Calculated change in volume per atom and distance to the site's neighbours for point defects in crystals that contain lead

The values in the following table are change in volume per atom and distance to the site's neighbours for 10 point defects in crystals that contain lead, all computed with MACE-MPA-0 in MACE 0.3.16.

```
crystal	crystal structure	defect	change in volume (%)	mean distance to neighbours (Å)
HfSnPb2O6	Amm2	8.33% N	0.6	2.0603
Ba2ZrPbO6	I4/m	16.7% N	1.4	2.1355
Ni3Pb2S2	R-3m	12.5% P	0.3	2.2018
BaZr2PbO6	Pmm2	8.33% F	1.1	2.2870
Re2PbO6	R-3m	Bi-doped, cell of 27 atoms	2.9	2.3020
GePb3C2	P3m1	25% B	1.4	2.3428
Ba5Al5Pb	P-6m2	Ga-doped, cell of 33 atoms	-0.3	2.6989
Pb4SeS3	R-3m	As-doped, cell of 32 atoms	0.2	2.9962
PbCl2	Pnma	Tl-doped, cell of 24 atoms	3.2	3.2225
RbPb2PBr2	P-6m2	12.5% Se	-0.4	3.2982
```

The change in volume per atom is largest for Tl-doped PbCl2, with 3.2 %, and smallest for RbPb2PBr2 with 12.5% Se, with −0.4 %. Knowing the change in volume per atom of a crystal here says little about its distance to the site's neighbours.